Results on mean nearest-neighbour distance and band gap for crystals that contain oxygen

So far, 8 crystals that contain oxygen have been calculated with PBE+D3 in VASP 6.6.1, and their mean nearest-neighbour distance and band gap are listed in the table.

| crystal | structure | mean nearest-neighbour distance (Å) | band gap (eV) |
|---|---|---|---|
| SbO2 | fluorite | 2.2844 | 0.00 |
| La2Cu2PbO6 | I4/mmm | 2.1301 | 0.00 |
| HgSnCO | R3m | 2.1081 | 0.00 |
| Mg3Zn2O5 | I4/mmm | 2.1061 | 2.13 |
| CaLa2Cu2O6 | I4/mmm | 2.1059 | 0.00 |
| SnO2 | rutile | 2.0826 | 0.75 |
| SnO2 | P3_121 | 1.9696 | 1.74 |
| SiO2 | Ima2 | 1.6205 | 5.64 |

Looking across the table, mean nearest-neighbour distance tends to fall as band gap rises, although the trend is not strict. Against this trend, Mg3Zn2O5 has a larger band gap than SnO2 (rutile) (2.13 eV and 0.75 eV), but its mean nearest-neighbour distance of 2.1061 Å is larger than the 2.0826 Å of SnO2 (rutile). Measured band gaps are usually larger than those calculated with PBE+D3. Calculations of this kind do not show whether all of these crystals can be made, and some exist only on paper.